For 6 crystals that contain hydrogen, the transverse speed of sound and shear modulus were calculated with optB88-vdW. The calculations were done in CP2K. The table shows the results. The mean atomic mass depends only on the chemical formula. It is therefore not a calculated property.

| crystal | structure | mean atomic mass (u) | transverse speed of sound (km/s) | shear modulus (GPa) |
|---|---|---|---|---|
| Cs3RbH4 | Pm-3m | 61 | 1.594 | 8.36 |
| Rb2PtH4 | I4/mmm | 53 | 1.360 | 7.87 |
| CsRb3H4 | Pm-3m | 49 | 1.787 | 9.29 |
| LaH2 | fluorite | 47 | 2.589 | 34.78 |
| K2PtH4 | I4/mmm | 40 | 1.574 | 9.13 |
| YH2 | fluorite | 30 | 3.561 | 55.43 |

In most cases, a higher transverse speed of sound goes with a higher shear modulus. One exception can be seen when Cs3RbH4 is compared with K2PtH4. Cs3RbH4 has the higher transverse speed of sound, 1.594 km/s against 1.574 km/s. But its shear modulus is lower, 8.36 GPa against 9.13 GPa. The mean transverse speed of sound differs between two groups. It is 1.580 km/s for the 3 crystals that contain rubidium. It is 2.575 km/s for the others.